## A computational survey of volume per atom and elastic constant C12 in crystals that contain zinc

This table lists 9 crystals that contain zinc together with their volume per atom and elastic constant C12, each computed with SevenNet-0 as implemented in SevenNet 0.13.0.

| crystal | volume per atom (Å³) | C12 (GPa) |
|---|---|---|
| ZnSiO3 (R-3) | 9.360 | 160 |
| Zn2Al2CdO6 (R3m) | 11.508 | 129 |
| CeZnCuO4 (I4mm) | 12.436 | 128 |
| ZnCo3Si5 (P3m1) | 13.111 | 155 |
| ZnCrInFe (P4mm) | 14.861 | 89 |
| Zn2TeS (P3m1) | 24.802 | 45 |
| ZnHgTeS (R3m) | 28.208 | 31 |
| Na2Zn3Te4 (P-43m) | 30.767 | 32 |
| Zn3CdTe4 (P-43m) | 31.139 | 35 |

- On the whole, the data show an inverse tendency, with a lower elastic constant C12 mostly found alongside a larger volume per atom.
- Comparing Zn3CdTe4 with ZnHgTeS illustrates a departure from the trend. With a volume per atom of 31.139 Å³ against 28.208 Å³, Zn3CdTe4 might be expected to follow the pattern, yet its elastic constant C12 of 35 GPa is higher than the 31 GPa found for ZnHgTeS.
- Across the table, the elastic constant C12 spans from 31 GPa in ZnHgTeS up to 160 GPa in ZnSiO3.